**Calculated work function, mean nearest-neighbour distance and surface energy for films that contain nickel**

Here we turn to 12 films that contain nickel. Their work function, mean nearest-neighbour distance and surface energy, as calculated with PBEsol in Quantum ESPRESSO, are listed in the table that follows.

\begin{tabular}{lrrrrr}
\hline
crystal & crystal structure & film & work function (eV) & mean nearest-neighbour distance (Å) & surface energy (J/m²) \\
\hline
MnNiTe2(11-20) & R-3m & 5.7 Å & 4.26 & 2.585 & 0.666 \\
Ti3Co2NiSi3(110) & Amm2 & 5.2 Å & 4.15 & 2.290 & 2.855 \\
CoNiSi4(100) & C2/m & 12.3 Å & 4.93 & 2.280 & 1.547 \\
Ni3Sn(0001) & P6\_3/mmc & 8.4 Å & 4.84 & 2.510 & 1.673 \\
Ni2Ge(010) & Pnma & 5.7 Å & 4.86 & 2.357 & 1.845 \\
Co3Ni2(001) & C2/m & 7.7 Å & 4.55 & 2.380 & 3.042 \\
NiPtRu2(110) & Pmmm & 6.5 Å & 5.27 & 2.508 & 2.311 \\
NiPdGe2(100) & Pmn2\_1 & 7.0 Å & 4.55 & 2.362 & 1.478 \\
TiNi3(0001) & P6\_3/mmc & 14.4 Å & 5.12 & 2.454 & 2.438 \\
NiCu2Pt(010) & C2/m & 5.3 Å & 4.90 & 2.455 & 2.322 \\
Zr2HfAl3Ni3(010) & Amm2 & 11.8 Å & 3.78 & 2.524 & 2.328 \\
NiPtSiGe(110) & P4mm & 7.0 Å & 4.84 & 2.413 & 0.931 \\
\hline
\end{tabular}

In the table, MnNiTe2(11-20) has the largest mean nearest-neighbour distance and CoNiSi4(100) the smallest, with values of 2.585 Å and 2.280 Å respectively. In this table, the surface energy and the mean nearest-neighbour distance show no clear relation to each other.